Calculated defect formation energy and maximum shift of a host atom of fluorine interstitials

The table lists the defect formation energy and maximum shift of a host atom of 17 fluorine interstitials, calculated with r2SCAN in VASP.

\begin{tabular}{lrrrr}
\hline
crystal & crystal structure & defect & defect formation energy (eV) & max. shift of a host atom (Å) \\
\hline
Si5Sn3 & Pmm2 & F interstitial, cell of 33 atoms & -2.23 & 0.037 \\
SiC & P3m1 & F interstitial, cell of 41 atoms & 2.19 & 0.095 \\
Mg4PbAs2P2 & P4/mmm & F interstitial, cell of 37 atoms & -2.74 & 0.124 \\
ScAl2N3 & Cm & F interstitial, cell of 37 atoms & -0.85 & 0.173 \\
WMoO6 & P4mm & F interstitial, cell of 33 atoms & 0.39 & 0.246 \\
CdHgSeS & R3m & F interstitial, cell of 29 atoms & -1.77 & 0.249 \\
ZnCd2SeS2 & P3m1 & F interstitial, cell of 25 atoms & -1.94 & 0.269 \\
ScZnInO4 & R3m & F interstitial, cell of 29 atoms & -0.99 & 0.292 \\
AlIn2P3 & P3m1 & F interstitial, cell of 25 atoms & -2.55 & 0.339 \\
Al3SbAs2 & P3m1 & F interstitial, cell of 37 atoms & -2.92 & 0.348 \\
K2GeF6 & P-3m1 & F interstitial, cell of 28 atoms & 1.06 & 0.558 \\
BN & zinc blende & F interstitial, cell of 55 atoms & 9.97 & 0.686 \\
Si3Sn & Cmcm & F interstitial, cell of 33 atoms & -1.96 & 0.950 \\
NiSi3P4 & I-42m & F interstitial, cell of 33 atoms & -0.58 & 1.279 \\
LiIO3 & P6\_3 & F interstitial, cell of 31 atoms & 0.48 & 1.567 \\
Y3AlN4 & P-43m & F interstitial, cell of 33 atoms & -4.59 & 2.128 \\
CaH2 & Pnma & F interstitial, cell of 25 atoms & -3.39 & 2.762 \\
\hline
\end{tabular}

Of all entries, the F interstitial in CaH2 has the largest maximum shift of a host atom, at 2.762 Å, and the F interstitial in Si5Sn3 the smallest maximum shift of a host atom, at 0.037 Å. Within these crystals, the defect formation energy gives little guide to the maximum shift of a host atom.

The energies listed are for neutral defects. Atoms removed or added are exchanged with the pure elements.